Here we look at 10 crystals of space group I422 that contain fluorine. The table shows their maximum atomic spin moment, lattice parameter a and formation energy. We calculated these values with PBE+U, using VASP. The column with the mean atomic mass needs no calculation. You can get it from the formula alone.

| crystal | max. spin moment of an atom (μB) | a (Å) | formation energy (eV/atom) | mean atomic mass (u) |
|---|---|---|---|---|
| LiYMn2F8 | 4.7 | 5.28 | −3.46 | 29.81 |
| LiLaMn2F8 | 4.7 | 5.43 | −3.44 | 33.98 |
| BaCr2F8 | 3.0 | 5.21 | −3.14 | 35.76 |
| NaYNi2F8 | 1.8 | 5.38 | −3.10 | 31.77 |
| SrFe2F8 | 4.4 | 5.29 | −2.92 | 31.94 |
| CaFe2F8 | 4.4 | 5.22 | −2.92 | 27.61 |
| BaFe2F8 | 4.4 | 5.36 | −2.92 | 36.45 |
| MgFe2F8 | 4.4 | 5.07 | −2.76 | 26.18 |
| MgCo2F8 | 3.2 | 6.15 | −2.49 | 26.74 |
| CdNi2F8 | 1.1 | 5.27 | −1.96 | 34.71 |

The formation energy and the lattice parameter a do not follow each other in any clear way. Knowing one does not tell you the other in this table. In MgFe2F8 5.07 Å, CaFe2F8 5.22 Å, SrFe2F8 5.29 Å, BaFe2F8 5.36 Å, the other elements stay the same. Only one element moves down a group. The lattice parameter a goes up at every step of this series. Which crystal has the largest lattice parameter a? The answer is MgCo2F8, with 6.15 Å. The smallest lattice parameter a is found for MgFe2F8, with 5.07 Å.

Calculations like these cannot tell us whether every one of these crystals can be made. Some of them exist only on paper.